Here we look at 18 crystals that contain niobium. Their density, density of states near the Fermi level and formation energy, as listed below, are results of calculations with r2SCAN+SOC, performed in the unnamed code.

| crystal | density (g/cm³) | DOS within 0.2 eV of the Fermi level (states/eV per atom) | formation energy (eV/atom) |
|---|---|---|---|
| NbAlC (P4/nmm) | 5.591 | 0.446 | -0.3141 |
| Ti2Nb (Cmcm) | 5.942 | 1.214 | 0.0861 |
| Ti3NbN4 (Pmmm) | 6.186 | 0.399 | -1.7442 |
| NbVN2 (Pmm2) | 7.335 | 0.107 | -1.2719 |
| TiNb3N4 (Pmm2) | 7.657 | 0.378 | -1.4357 |
| ZrNb2CN2 (P3m1) | 7.708 | 0.426 | -1.1943 |
| NbMoSi (Fmmm) | 7.849 | 0.796 | -0.4569 |
| Nb6CN2 (P-31m) | 8.071 | 0.337 | -0.9154 |
| Nb4MoC2N3 (P-6m2) | 8.148 | 0.340 | -0.9117 |
| TaNbP2 (P4/mmm) | 8.639 | 0.676 | -0.5940 |
| TaNbP2 (Pmma) | 8.664 | 0.560 | -0.6269 |
| NbMo3N4 (P-6m2) | 8.887 | 0.331 | -0.6925 |
| TaNb6 (I4/mmm) | 9.715 | 1.475 | -0.0022 |
| TaNbSi (Fmmm) | 10.349 | 0.515 | -0.6281 |
| ZrNbW2N2 (Amm2) | 11.860 | 0.553 | -0.5973 |
| NbWC (P4/nmm) | 12.201 | 0.483 | -0.4189 |
| HfTa2NbN4 (Pmm2) | 12.961 | 0.417 | -1.3546 |
| Ta4NbC4 (I4/m) | 13.138 | 0.325 | -0.7490 |

The table suggests a connection between formation energy and density of states near the Fermi level. Crystals with a higher formation energy usually show a higher density of states near the Fermi level as well. The tendency does not hold for every pair. Compare NbMo3N4 and HfTa2NbN4: NbMo3N4 has the higher formation energy (-0.6925 eV/atom against -1.3546 eV/atom), while its density of states near the Fermi level is lower (0.331 states/eV per atom against 0.417 states/eV per atom). Averaged over the 9 crystals that contain nitrogen, the density of states near the Fermi level comes to 0.365 states/eV per atom, compared with 0.721 states/eV per atom for the others. Of the crystals in the table, TaNb6 has the highest density of states near the Fermi level, 1.475 states/eV per atom, and NbVN2 has the lowest, 0.107 states/eV per atom.